**Computed density and mean nearest-neighbour distance for crystals of two elements**

The table lists the density and mean nearest-neighbour distance of 9 crystals of two elements, as calculated with r2SCAN in the unnamed code.

```
crystal           density (g/cm³)  mean nearest-neighbour distance (Å)
MoO3 (P4/nmm)               4.204                                 1.79
NiMo (CsCl type)            9.786                                 2.57
PaS2 (fluorite)             7.076                                 2.82
Th2Cu (I4/mcm)             11.468                                 3.01
SiSn (P6_3mc)               4.480                                 2.60
Hf5Te4 (I4/m)              10.695                                 2.93
Ba3Cu (Cmmm)                3.638                                 3.21
Al7Pt (I4/mmm)              5.184                                 2.75
ZrPt3 (P6_3/mmc)           17.238                                 2.81
```

At the top of the range in mean nearest-neighbour distance stands Ba3Cu with 3.21 Å. At the bottom stands MoO3 with 1.79 Å. Within this set, the mean nearest-neighbour distance and the density vary without a clear connection. The crystals PaS2 and ZrPt3 have nearly the same mean nearest-neighbour distance (2.82 Å and 2.81 Å) but clearly different values of density (7.076 g/cm³ and 17.238 g/cm³).